## Calculated formation energy, density of states near the Fermi level and volume per atom of crystals that contain aluminium

The table lists the formation energy, density of states near the Fermi level and volume per atom of 11 crystals that contain aluminium. We calculate all values with r2SCAN in the unnamed code.

| crystal | formation energy (eV/atom) | DOS within 0.2 eV of the Fermi level (states/eV per atom) | volume per atom (Å³) |
|---|---|---|---|
| AlWC2 (P3m1) | 0.21 | 0.4 | 12.602 |
| ScAl3C3 (P-6m2) | 0.15 | 0.5 | 13.439 |
| Al4Ag3 (Amm2) | 0.06 | 0.3 | 16.780 |
| TiAlAg2 (P4mm) | −0.15 | 0.6 | 16.546 |
| Al6CuIrMo (I4mm) | −0.20 | 0.4 | 17.010 |
| AlAu2 (I4/mmm) | −0.31 | 0.2 | 16.389 |
| HfTiAl4 (F-43m) | −0.45 | 0.3 | 16.490 |
| ScAl2GaP4 (P4/mmm) | −0.56 | 0.3 | 17.044 |
| Al3Rh (P6_3/mmc) | −0.70 | 0.2 | 15.179 |
| Lu2AlSi2 (Immm) | −0.74 | 0.4 | 18.873 |
| Sc3Al3Ga2Pt (P-62m) | −0.94 | 0.2 | 17.625 |

The formation energy ranges from −0.94 eV/atom for Sc3Al3Ga2Pt to 0.21 eV/atom for AlWC2. The formation energy and the volume per atom run in opposite directions: where the formation energy is higher, the volume per atom is usually smaller. Compared with Al3Rh, Al4Ag3 has a higher formation energy (0.06 eV/atom against −0.70 eV/atom), yet a larger volume per atom (16.780 Å³ against 15.179 Å³), contrary to the trend. These results say nothing about whether all the crystals can be made, and several of them are so far only hypothetical.